Table of density and volume per atom for crystals of space group I-42m

Below are the density and volume per atom for 12 crystals of space group I-42m. I computed every value with PET-MAD-S 1.6 in UPET 0.3.1.

```json
[
  {"crystal": "AlGaIn2S4", "density (g/cm³)": 4.016, "volume per atom (Å³)": 23.492},
  {"crystal": "AlGaIn2Se4", "density (g/cm³)": 5.087, "volume per atom (Å³)": 26.208},
  {"crystal": "VAg3O4", "density (g/cm³)": 5.984, "volume per atom (Å³)": 15.212},
  {"crystal": "In2Ag7Au5Sn2", "density (g/cm³)": 12.216, "volume per atom (Å³)": 18.749},
  {"crystal": "HfZnCu2Se4", "density (g/cm³)": 6.241, "volume per atom (Å³)": 22.842},
  {"crystal": "Au3AsSe4", "density (g/cm³)": 8.006, "volume per atom (Å³)": 25.453},
  {"crystal": "Zr3SnO8", "density (g/cm³)": 6.314, "volume per atom (Å³)": 11.404},
  {"crystal": "Tl2CdSnTe4", "density (g/cm³)": 7.044, "volume per atom (Å³)": 33.894},
  {"crystal": "AlGaIn2Te4", "density (g/cm³)": 5.568, "volume per atom (Å³)": 31.191},
  {"crystal": "Cu2HgSnS4", "density (g/cm³)": 5.588, "volume per atom (Å³)": 21.346},
  {"crystal": "CdAu2SiTe4", "density (g/cm³)": 7.038, "volume per atom (Å³)": 30.814},
  {"crystal": "VCu3O4", "density (g/cm³)": 5.505, "volume per atom (Å³)": 11.522}
]
```

The volume per atom runs from 11.404 Å³ for Zr3SnO8 up to 33.894 Å³ for Tl2CdSnTe4. The density does not follow the volume per atom in any obvious way here.

Density is the mean atomic mass divided by the volume per atom. With mass in u and volume in Å³, I multiply by 1.6605 to get g/cm³. I split the table: the 3 crystals that contain oxygen average 12.713 Å³ in volume per atom, the remaining ones 25.999 Å³. I followed one element down its group: AlGaIn2S4 23.492 Å³, AlGaIn2Se4 26.208 Å³, AlGaIn2Te4 31.191 Å³. The volume per atom rises at every step.